For 7 crystals that contain mercury I calculated the effective electron mass, volume per atom, band gap and effective hole mass with PBE, using VASP. The results are in the table.

```
crystal       structure  electron mass (mₑ)  volume per atom (Å³)  band gap (eV)  hole mass (mₑ)
Zn2CdHgTe4           Cm                0.03                32.916           0.30             0.1
MgCd2HgTe4         Amm2                0.04                35.938           0.34             0.1
Mg2Zn3Hg3S8        P3m1                0.12                23.370           0.43             0.3
Cd3HgS4            P3m1                0.08                26.337           0.52             0.2
Cu2HgSiS4           I-4                0.14                19.869           0.65             0.3
Mg3HgTe4            R3m                0.09                35.050           0.67             0.2
MgZn2HgSe2S2         P1                0.12                24.194           0.99             0.3
```

MgZn2HgSe2S2 had the largest band gap in the table (0.99 eV), and Zn2CdHgTe4 had the smallest band gap (0.30 eV). There was a general tendency for a larger effective electron mass to go with a larger band gap. One exception was Mg2Zn3Hg3S8: its effective electron mass was larger than that of Mg3HgTe4 (0.12 mₑ against 0.09 mₑ), yet its band gap was smaller (0.43 eV against 0.67 eV). Taking only the 3 crystals that contain cadmium, I got a mean band gap of 0.39 eV. The others gave a mean of 0.69 eV.